The table below lists the densities of states near the Fermi level of 7 crystals of space group Amm2 that contain boron, calculated with PBE in SIESTA. All structures had first been relaxed with a separate method, PBEsol. The formula alone determines the mean atomic mass, so that column is not a result of the calculations.

```
crystal     mean atomic mass (u)  DOS within 0.2 eV of the Fermi level (states/eV per atom)
Ti3Ga2Pt3B                    98                                                       0.79
Ti3Ga2Ni3B                    52                                                       0.75
Ti3Ga2Cu3B                    54                                                       0.69
Ti3Ga2Pd3B                    68                                                       0.67
VMnB2                         32                                                       0.64
CoNiB2                        35                                                       0.52
FeNi3B4                       34                                                       0.39
```

There is a clear tendency in the table. Crystals whose density of states near the Fermi level is higher usually have a mean atomic mass that is higher. Ti3Ga2Pd3B and Ti3Ga2Ni3B break the rule: Ti3Ga2Ni3B has a higher density of states near the Fermi level (0.75 states/eV per atom against 0.67 states/eV per atom) and still a lower mean atomic mass (52 u against 68 u). The density of states near the Fermi level ranges from 0.39 states/eV per atom for FeNi3B4 up to 0.79 states/eV per atom for Ti3Ga2Pt3B.